**A table of crystals of space group R3m with their elastic constant C33, volume per atom and elastic constant C11**

Calculations with PET-MAD-S 1.6 in UPET 0.3.1 give the elastic constant C33, volume per atom and elastic constant C11 for the 15 crystals of space group R3m in the table below.

```
crystal	C33 (GPa)	volume per atom (Å³)	C11 (GPa)
AgInTe2	52.45	34.122	59.5
LiCuBrF	64.95	17.664	42.6
InAgSn	67.57	23.128	52.1
Mg5Te3Se2	69.71	30.617	63.5
BaHfGeCl	75.10	26.687	59.9
BeCd4Te5	76.78	32.624	58.8
AlGa2InSb4	93.69	30.572	84.2
InCuSe2	94.95	24.448	95.7
GaAlSb2	97.71	29.226	91.2
Si3Ge4Pb	132.00	23.757	115.7
CdCu4S5	134.63	18.634	105.0
CdRuP2	145.66	20.642	122.9
ZrNbC	218.71	15.683	235.7
AlB4As2P3	319.34	13.996	259.7
Zr2Hf2C3N	406.27	12.596	428.0
```

There is a tendency for the elastic constant C11 and the elastic constant C33 to rise together: crystals with a higher elastic constant C11 usually have a higher elastic constant C33. AgInTe2 and InAgSn go against this. Although AgInTe2 has the higher elastic constant C11 of the two (59.5 GPa and 52.1 GPa), its elastic constant C33 of 52.45 GPa is lower than the 67.57 GPa of InAgSn. The same kind of exception appears with Mg5Te3Se2 and BeCd4Te5. Here Mg5Te3Se2 is the one with the higher elastic constant C11, 63.5 GPa as opposed to 58.8 GPa, yet the elastic constant C33 of Mg5Te3Se2, 69.71 GPa, is lower than the 76.78 GPa found for BeCd4Te5. Of all the crystals in the table, Zr2Hf2C3N has the highest elastic constant C11, 428.0 GPa, and LiCuBrF the lowest, 42.6 GPa.